**Computed Debye temperature and minimum optical phonon frequency for a set of crystals of space group C2/m**

Each of the 14 crystals of space group C2/m in the table has its Debye temperature and minimum optical phonon frequency from a calculation with PET-MAD-S 1.6, run in UPET.

| crystal | elastic Debye temperature (K) | min. optical phonon at Γ (cm⁻¹) |
|---|---|---|
| BaW2S6 | 222 | 49.6 |
| Pb2SeS | 195 | 35.4 |
| TiZnTl2S4 | 199 | −40.9 |
| Pb4TeSe2S | 180 | 23.6 |
| ScBP2 | 607 | 169.9 |
| Zr4TiC5 | 714 | 161.8 |
| Sc5GaN6 | 832 | 99.7 |
| Li3Os4Si3 | 386 | 92.9 |
| Hf3As4 | 309 | 87.5 |
| WMo6 | 395 | 95.9 |
| Zr5TiN6 | 638 | 135.3 |
| Zr2HfN3 | 544 | 102.4 |
| TiAl6W | 562 | 151.6 |
| Ge6TeSe5 | 270 | −95.9 |

Crystals with a higher Debye temperature mostly have a higher minimum optical phonon frequency as well. Sc5GaN6 and ScBP2 go against the tendency. With 832 K against 607 K, the Debye temperature of Sc5GaN6 is higher, while its minimum optical phonon frequency, 99.7 cm⁻¹, is lower than that of ScBP2, 169.9 cm⁻¹. The highest Debye temperature belongs to Sc5GaN6 (832 K), the lowest Debye temperature to Pb4TeSe2S (180 K).

Negative entries in the table denote imaginary phonon frequencies. Where they occur, the structure is not stable in the form given.